Calculations with LDA, run in SIESTA 5.4.2, provide the formation energy and density of the 12 crystals that contain cobalt listed below. The column for mean atomic mass follows from the formula of each crystal and does not depend on the calculations.

```
crystal     structure  mean atomic mass (u)  formation energy (eV/atom)  density (g/cm³)
MnZn3Be3Co      P-4m2                  42.1                     -0.0382             6.91
Al2CoRh        P4/mmm                  54.0                     -0.8785             7.47
TaCoRhRu         Pmmm                 111.0                     -0.3604            14.00
Co2NiS4        spinel                  43.5                     -0.7645             5.28
Co2PtSi6         Immm                  53.5                     -0.5791             6.64
LiCoIrSi        F-43m                  71.5                     -0.6370            11.02
CoIr3Si4           Pm                  93.5                     -0.7012            11.81
TiTaAl5Co      P4/mmm                  52.8                     -0.2525             6.09
Co5CuSn6        P-3m1                  89.2                     -0.0153             9.09
CoIrSi2          P2_1                  76.8                     -0.6927            10.81
CoRu2Mo         P-6m2                  89.3                      0.1306            11.43
In2CoNi        P4/mmm                  86.8                     -0.0059            10.03
```

As a rule, those crystals whose density is higher also have a mean atomic mass that is higher. Not every crystal fits. LiCoIrSi has a higher density than Co5CuSn6 (11.02 g/cm³ against 9.09 g/cm³), but a lower mean atomic mass (71.5 u against 89.2 u). Although its atoms are heavier, Co5CuSn6 is the less dense of the two because they take up more room, with a volume per atom of 16.3 Å³ against 10.8 Å³ for LiCoIrSi. The density is highest for TaCoRhRu, with 14.00 g/cm³, and lowest for Co2NiS4, with 5.28 g/cm³. The 3 crystals that contain iridium have a mean density of 11.21 g/cm³, compared with 8.55 g/cm³ for the others. The calculations say nothing about whether all of these crystals can be prepared, and some of them have so far existed only on paper.